# Calculated shear modulus, Debye temperature and lattice thermal conductivity at 300 K of crystals that contain lithium

For this exercise I calculated the shear modulus, Debye temperature and lattice thermal conductivity at 300 K of 11 crystals that contain lithium with PET-OMat-S, running UPET, and collected the results in the table below.

```
crystal              shear modulus (GPa)  elastic Debye temperature (K)  lattice thermal conductivity at 300 K (W/(m K))
Li2S (antifluorite)                   33                         586.97                                             11.4
Li8SeS3 (Pm-3m)                       30                         503.78                                              6.3
LiScS2 (R-3m)                         35                         452.47                                              4.1
Li8Se3S (Pm-3m)                       25                         395.61                                              5.7
LiBePS4 (I-4)                         21                         382.84                                              7.1
LiPbBO4 (I-4)                         34                         354.01                                              6.7
NaLi7Se4 (P-43m)                      21                         341.38                                              3.3
Li2CuSb (F-43m)                       28                         308.50                                              2.7
BaCaLi2Sb2 (P-3m1)                    26                         265.17                                              2.1
KLiSe (P4/nmm)                        15                         263.29                                              2.8
BaCaLi2Bi2 (P-3m1)                    23                         213.72                                              2.2
```

No crystal in the table has a lattice thermal conductivity at 300 K above that of Li2S (11.4 W/(m K)) or below that of BaCaLi2Sb2 (2.1 W/(m K)). I see a tendency for lattice thermal conductivity at 300 K and Debye temperature to go up together, with some exceptions. Not every pair fits. The Debye temperature of LiPbBO4 is lower than that of LiScS2 (354.01 K against 452.47 K), although the lattice thermal conductivity at 300 K of LiPbBO4 is higher (6.7 W/(m K) against 4.1 W/(m K)). If I take only the 5 crystals that contain sulfur, the mean lattice thermal conductivity at 300 K is 6.9 W/(m K). Without them it is 3.3 W/(m K).